The table below lists the calculated minimum direct gap and volume per atom of 16 crystals that contain strontium, obtained with PBE+D3 in CP2K. Keep in mind that the mean atomic mass follows from the formula alone.

```
crystal        structure  minimum direct gap (eV)  volume per atom (Å³)  mean atomic mass (u)
SrIBr             P4/nmm                      3.4                  38.5                  98.1
SrPbI2F2            R-3m                      3.1                  30.1                  97.8
SrCaI2F2            R-3m                      4.0                  28.6                  69.9
Sr4P2O            I4/mmm                      1.3                  26.5                  61.2
Sr2NCl              R-3m                      1.9                  23.0                  56.2
SrO          zinc blende                      3.4                  21.9                  51.8
BaSr3F8             C2/m                      6.7                  17.7                  46.0
SrO            rock salt                      3.4                  17.2                  51.8
Sr3PbF8             C2/m                      5.4                  17.1                  51.8
SrF2            fluorite                      6.9                  16.6                  41.9
BaSrSb4O12          P2/m                      2.5                  16.2                  50.2
SrBiSbO6            P312                      1.6                  16.1                  57.2
SrCa2SnF8           P4mm                      3.8                  16.0                  36.5
Sr3CdF8             C2/m                      4.9                  16.0                  43.9
SrCaO2             P-6m2                      3.3                  15.6                  39.9
Sr2Li2Mg2O5        P-3m1                      3.7                  11.9                  28.9
```

Next, set mean atomic mass against volume per atom. On the whole, the crystals with a higher mean atomic mass are those with a larger volume per atom. Against the tendency, SrBiSbO6 combines a higher mean atomic mass than BaSr3F8 (57.2 u against 46.0 u) with a volume per atom that is smaller (16.1 Å³ against 17.7 Å³).